# The net spin moments per atom of crystals that contain barium

Using VASP and r2SCAN, I worked out the net spin moments per atom of 7 crystals that contain barium. The results are gathered in the table. I used crystal structures that had already been relaxed with PBE+U. I include the mean atomic mass for reference. It depends only on the formula.

```
crystal,structure,net moment per atom (μB),mean atomic mass (u)
CsBaNiO3,Cmce,0.000,62.82
Ba3CrCdO6,R-3c,0.000,61.13
Ba3Ni2MoO9,P6_3/mmc,0.133,51.29
Ba4TiMn3O12,Cmmm,0.166,47.70
BaMnF6,Cmme,0.375,38.28
BaYCr2O6,P-1,0.500,42.62
BaSr2Cr6O12,P-6,0.857,38.88
```

I find BaMnF6 and BaSr2Cr6O12 close in mean atomic mass (38.28 u and 38.88 u) but well apart in net spin moment per atom (0.375 μB and 0.857 μB). Crystals with a higher mean atomic mass mostly turn out to have a smaller net spin moment per atom. The rule does not hold for BaYCr2O6 compared with BaMnF6. Its mean atomic mass is higher (42.62 u versus 38.28 u), but its net spin moment per atom is larger (0.500 μB versus 0.375 μB). On average, the net spin moment per atom is 0.452 μB for the 3 crystals that contain chromium and 0.169 μB for the rest.